Here is what I got for 18 point defects in crystals that contain molybdenum. The table lists their distance to the site's neighbours and change in volume per atom, all calculated with PET-OMat-S in UPET 0.3.1.

| crystal | crystal structure | defect | mean distance to neighbours (Å) | change in volume (%) |
|---|---|---|---|---|
| WMoO6 | P4/nmm | F-doped, cell of 32 atoms | 2.096 | 0.001 |
| VMoN2 | P-6m2 | Ta-doped, cell of 36 atoms | 2.149 | 1.398 |
| Mo2C | Pbcn | 25% B | 2.154 | 1.222 |
| TaW2MoN4 | Amm2 | 12.5% C | 2.205 | 0.194 |
| W3Mo2N5 | Cm | Cr-doped, cell of 30 atoms | 2.214 | -1.063 |
| WMoN2 | P3m1 | 25% B | 2.233 | 2.907 |
| Hf2Mo2CN | Cmmm | B-doped, cell of 24 atoms | 2.244 | 1.592 |
| CrW2MoN4 | P-3m1 | S-doped, cell of 32 atoms | 2.304 | 2.373 |
| Ca2WMoO8 | I-4 | Y-doped, cell of 24 atoms | 2.392 | -4.553 |
| NbPt4MoSi6 | Pm | Pd-doped, cell of 24 atoms | 2.493 | -0.153 |
| NiMoP | P-62m | Pt-doped, cell of 27 atoms | 2.665 | 2.122 |
| Ru5Mo | P-6m2 | 5% Co | 2.671 | -0.879 |
| NbW2MoSi8 | Cmmm | 3.12% Ga | 2.680 | 0.429 |
| TiTaMo2Si8 | C222 | 6.25% Ga | 2.690 | 0.759 |
| TiTaW2Mo4 | R-3m | Fe-doped, cell of 32 atoms | 2.709 | -0.681 |
| TaWMo2 | P2/m | 12.5% Ti | 2.782 | -0.034 |
| Mo | bcc | 1.85% Sr | 2.852 | 1.186 |
| Ti4Al3Mo | Cm | 12.5% Nb, −3% biaxial strain in the (100) plane | 2.936 | 0.587 |

As far as I can tell, the distance to the site's neighbours doesn't follow the change in volume per atom here, in either direction.